# Calculated lattice parameter a and density for crystals of the NiAs type

Below are 16 crystals of the NiAs type. Their lattice parameter a and density come from PBE calculations carried out in SIESTA. The mean atomic mass is not a result of the calculations. It follows from the formula.

```
crystal  mean atomic mass (u)   a (Å)  density (g/cm³)
HfSi                    103.3  3.7388             8.52
MnSe                     67.0  3.7955             5.73
AlCu                     45.3  3.8886             4.75
CuSn                     91.1  4.2193             7.75
MnTe                     91.3  4.1343             6.24
PdSb                    114.1  4.1676             8.82
PtSb                    158.4  4.2468            12.13
MnS                      43.5  3.5594             4.39
NiSi                     43.4  3.5304             5.54
GaAs                     72.3  3.8041             5.94
NiSe                     68.8  3.7099             7.38
IrSn                    155.5  4.0477            12.86
CuBi                    136.3  4.4728            10.11
NaS                      27.5  3.4202             2.19
AlN                      20.5  2.8630             3.91
PdTe                    117.0  4.2353             8.69
```

Crystals with a higher mean atomic mass mostly have a larger lattice parameter a as well. HfSi and AlCu go against this tendency: HfSi has the higher mean atomic mass (103.3 u against 45.3 u), yet its lattice parameter a, 3.7388 Å, is smaller than that of AlCu, 3.8886 Å. The lattice parameter a ranges from 2.8630 Å for AlN to 4.4728 Å for CuBi.

A slight overestimate of volume is typical of PBE, so its densities come out slightly too low.